Computed with AM05 (VASP): maximum atomic spin moment, Fermi velocity and degree of spin polarisation near the Fermi level for 10 crystals that contain iron.

| crystal | structure | max. spin moment of an atom (μB) | mean Fermi velocity (×10⁵ m/s) | degree of spin polarisation (%) |
|---|---|---|---|---|
| FeRu | R-3m | 1.51 | 3.76 | 3.83 |
| MnFeAgGe | F-43m | 3.23 | 4.10 | 14.47 |
| Fe2CoSn | F-43m | 2.68 | 3.26 | 19.28 |
| Fe2CoGe | F-43m | 2.62 | 3.57 | 23.09 |
| Fe2CoSi | F-43m | 2.57 | 3.78 | 36.76 |
| Fe2CoPb | F-43m | 2.72 | 3.04 | 38.49 |
| GaFe2Co | F-43m | 2.52 | 2.48 | 40.43 |
| AlFe3 | Fm-3m | 2.33 | 2.51 | 41.35 |
| FeNi3 | Cu3Au type | 2.82 | 2.86 | 58.70 |
| FeCoNi2 | R-3m | 2.37 | 3.02 | 64.26 |

The Fermi velocity ranges from 2.48 ×10⁵ m/s for GaFe2Co to 4.10 ×10⁵ m/s for MnFeAgGe. Crystals with a higher degree of spin polarisation near the Fermi level mostly have a lower Fermi velocity. FeCoNi2 breaks the pattern relative to GaFe2Co, with a higher degree of spin polarisation near the Fermi level (64.26 % vs 40.43 %) but a higher Fermi velocity (3.02 ×10⁵ m/s vs 2.48 ×10⁵ m/s). Fe2CoSi and Fe2CoSn also break the trend: Fe2CoSi has the higher degree of spin polarisation near the Fermi level (36.76 % against 19.28 %), yet its Fermi velocity is higher (3.78 ×10⁵ m/s against 3.26 ×10⁵ m/s). The Fermi velocity drops steadily down the group: Fe2CoSi 3.78 ×10⁵ m/s, Fe2CoGe 3.57 ×10⁵ m/s, Fe2CoSn 3.26 ×10⁵ m/s, Fe2CoPb 3.04 ×10⁵ m/s.